**Band gaps results for crystals that contain selenium**

The table below lists the band gaps of 8 crystals that contain selenium, calculated with RPBE in SIESTA 5.4.2. Before these calculations, all structures were relaxed with PBEsol. The mean atomic mass was not a result of the calculations. It followed from the chemical formula.

```
crystal     structure  mean atomic mass (u)  band gap (eV)
ZnHg4Se5          R3m                   126           0.00
CdSnTeSe           Cm                   109           0.00
Cd4TeSe2S        C2/m                    96           0.00
La2TiCuSe6      Fm-3m                    86           0.00
Cd3Se2S          Imm2                    88           1.05
HgSe2C2            Pc                    77           2.12
Li8SeO3         Pm-3m                    15           2.71
ZnSe2O5          Pbcn                    38           2.99
```

The 3 crystals that contain cadmium had a mean band gap of 0.35 eV, the others one of 1.56 eV. In most cases, the crystals with the larger band gap showed the lower mean atomic mass. The trend did not hold for Cd3Se2S compared with La2TiCuSe6. Although Cd3Se2S had the larger band gap (1.05 eV versus 0.00 eV), its mean atomic mass (88 u) was higher than that of La2TiCuSe6 (86 u).